Here are calculated values for 8 crystals of space group I-4m2, covering volume per atom, formation energy and density, obtained with r2SCAN using the unnamed plane-wave code. The mean atomic mass does not depend on the calculations at all, as it is fixed by the formula.

```
crystal     volume per atom (Å³)  mean atomic mass (u)  formation energy (eV/atom)  density (g/cm³)
AlGa4As3P2                21.744                    59                       -0.51            4.525
GeSb2S4                   23.059                    63                       -0.16            4.572
NbGaO4                    12.128                    38                       -2.49            5.172
In2AgAsSe2                28.249                    95                       -0.48            5.588
SrTiNiAs2                 20.309                    69                       -1.02            5.626
GaIn2Sn3                  25.966                   109                        0.12            6.987
BaCuIrAs2                 21.512                   109                       -0.61            8.382
NbAl2Ir                   15.286                    85                       -0.53            9.209
```

Of all the entries, In2AgAsSe2 shows the largest volume per atom (28.249 Å³) and NbGaO4 the smallest (12.128 Å³). There is a general tendency for the formation energy to be higher where the volume per atom is larger, with some exceptions. This does not hold for In2AgAsSe2 and GeSb2S4: the volume per atom of In2AgAsSe2 is larger (28.249 Å³ compared with 23.059 Å³), but its formation energy is lower, -0.48 eV/atom against -0.16 eV/atom.